**Net spin moment per atom and band gap on the k-point mesh of crystals that contain caesium from calculation**

We calculated the net spin moment per atom and band gap on the k-point mesh of 10 crystals that contain caesium with r2SCAN, using VASP, and collect the results in the table below. Structural relaxation had been carried out separately with PBE+U before the properties were computed. Gaps under 0.1 eV are given as zero. The mean atomic mass is determined by the composition and is therefore not an outcome of the calculations.

```
crystal             net moment per atom (μB)  gap on the k-point mesh (eV)  mean atomic mass (u)
Cs4Fe2O5 (C2/c)                         0.00                           2.4                    66
CsK3Mn2F12 (P-4m2)                      0.33                           3.4                    33
CsVGeO4 (Pnma)                          0.29                           1.3                    46
Cs2CrCuF6 (I4/mmm)                      0.00                           1.6                    50
CsRb2Co2F7 (Fmmm)                       0.00                           1.9                    46
Cs2Co2Si2O7 (Pnn2)                      0.00                           1.7                    42
Cs2LiCrF6 (P-3m1)                       0.30                           3.5                    44
Cs2Li3FeO4 (Ibam)                       0.50                           1.8                    41
CsK3Cr2F12 (P-4m2)                      0.22                           0.6                    32
CsVInF5 (Imma)                          0.00                           0.0                    49
```

For the majority of entries, a crystal whose net spin moment per atom is larger than that of another has a lower mean atomic mass. This trend is not without exceptions. CsVGeO4 has a larger net spin moment per atom than Cs2Co2Si2O7 (0.29 μB against 0.00 μB), yet its mean atomic mass is higher (46 u against 42 u).